## Density of states near the Fermi level and Fermi velocity in crystals of two elements

For 12 crystals of two elements, the density of states near the Fermi level and Fermi velocity were calculated with WC using FLEUR, and the results are collected in the following table. All structures had first been relaxed using PBEsol, and these calculations start from the relaxed geometries.

| crystal | structure | DOS within 0.2 eV of the Fermi level (states/eV per atom) | mean Fermi velocity (×10⁵ m/s) |
|---|---|---|---|
| ZnCu2 | I4/mmm | 0.3 | 10.4 |
| CoSi2 | P6/mmm | 1.0 | 3.6 |
| CoNi | R-3m | 1.1 | 3.5 |
| NiMo2 | P-3m1 | 1.1 | 3.7 |
| NbV3 | P4/mmm | 1.8 | 3.5 |
| TiAs | rock salt | 0.8 | 4.5 |
| MnFe2 | Fmmm | 1.2 | 3.1 |
| HfH2 | I4/mmm | 0.2 | 5.2 |
| Ca2N | R-3m | 0.3 | 4.7 |
| VPt2 | Immm | 0.7 | 4.7 |
| Ge3Sn | Fm-3m | 0.6 | 10.9 |
| Al3Cu | P-3m1 | 0.3 | 10.0 |

Crystals with a higher density of states near the Fermi level tend to have a lower Fermi velocity, although the relation is not strict. Not every pair follows this rule. With 0.6 states/eV per atom against 0.2 states/eV per atom, Ge3Sn has a higher density of states near the Fermi level than HfH2, but its Fermi velocity is higher: 10.9 ×10⁵ m/s compared with 5.2 ×10⁵ m/s. The values of Fermi velocity span the interval between MnFe2, at 3.1 ×10⁵ m/s, and Ge3Sn, at 10.9 ×10⁵ m/s.